Calculations with PBE in Quantum ESPRESSO were carried out for 11 crystals that contain manganese, and the resulting net spin moments per atom are collected below. The column of mean atomic mass is derived from the chemical formula alone.

```
crystal,net moment per atom (μB),mean atomic mass (u)
Mn2AsPO8 (Amm2),0.667,29
LiMn2CuO4 (P-1),1.000,31
MnB (Pnma),0.934,33
MnAl4Cu (I422),0.189,38
BaSrMn2O6 (P-6m2),0.600,43
BaMnF4 (Cmc2_1),0.833,45
MnGa (CsCl type),0.000,62
MnFe3Co2Pd2 (P4mm),2.068,69
LaMnSi (P4/nmm),0.626,74
NaLiMn2Te4 (Pm),1.006,81
LaMnPb2 (I4/mmm),0.975,152
```

Within this set, the mean atomic mass cannot be inferred from the net spin moment per atom, as no clear relation between them is seen. Values of the net spin moment per atom range from 0.000 μB for MnGa to 2.068 μB for MnFe3Co2Pd2.